# Computed distance to the site's neighbours and change in volume per atom in silver-doped crystals

Shown below are 16 silver-doped crystals with their distance to the site's neighbours and change in volume per atom. All values were calculated with EAM using LAMMPS 22 Jul 2025.

| crystal | crystal structure | defect | mean distance to neighbours (Å) | change in volume (%) |
|---|---|---|---|---|
| Fe2CoNi2 | I4/mmm | Ag-doped, cell of 25 atoms | 2.60 | 2.92 |
| MgAl7 | R-3m | Ag-doped, cell of 32 atoms | 2.96 | -1.19 |
| NiCu | P4/mmm | Ag-doped, cell of 32 atoms | 2.60 | 2.16 |
| AlPt | P2_13 | Ag-doped, cell of 32 atoms | 2.69 | 0.54 |
| Mo | bcc | Ag-doped, cell of 32 atoms | 2.75 | 0.51 |
| Au | hcp | Ag-doped, cell of 36 atoms | 2.90 | -0.10 |
| W | bcc | Ag-doped, cell of 32 atoms | 2.76 | 0.66 |
| Co | fcc | Ag-doped, cell of 27 atoms | 2.57 | 2.38 |
| Al | fcc | Ag-doped, cell of 36 atoms | 2.87 | 0.06 |
| ZrNi2 | cubic Laves | Ag-doped, cell of 24 atoms | 2.52 | 3.27 |
| FeNi6Pt | P4/mmm | Ag-doped, cell of 32 atoms | 2.57 | 1.39 |
| Ni | fcc | Ag-doped, cell of 27 atoms | 2.55 | 2.39 |
| Fe | bcc | Ag-doped, cell of 32 atoms | 2.55 | 1.32 |
| Mg | hcp | Ag-doped, cell of 36 atoms | 3.14 | -1.03 |
| Au2Pb | Imma | Ag-doped, +2.4% biaxial strain in the (110) plane, cell of 36 atoms | 2.87 | 0.17 |
| CuAu | P4/mmm | Ag-doped, cell of 32 atoms | 2.79 | 1.37 |

The change in volume per atom ranges from -1.19 % for Ag-doped MgAl7 to 3.27 % for Ag-doped ZrNi2. Crystals with a larger change in volume per atom tend to have a smaller distance to the site's neighbours. One counterexample is Ag-doped Fe2CoNi2, whose change in volume per atom of 2.92 % is larger than that of Ag-doped Fe (1.32 %), although its distance to the site's neighbours, 2.60 Å, is larger than the 2.55 Å of Ag-doped Fe. Ag-doped CuAu and Ag-doped AlPt also go against the trend. Ag-doped CuAu has the larger change in volume per atom of the two, 1.37 % against 0.54 %, and still its distance to the site's neighbours is larger, with 2.79 Å for Ag-doped CuAu and 2.69 Å for Ag-doped AlPt. Grouping the table shows a mean change in volume per atom of 2.43 % among the 5 crystals that contain nickel and of 0.43 % among the remainder.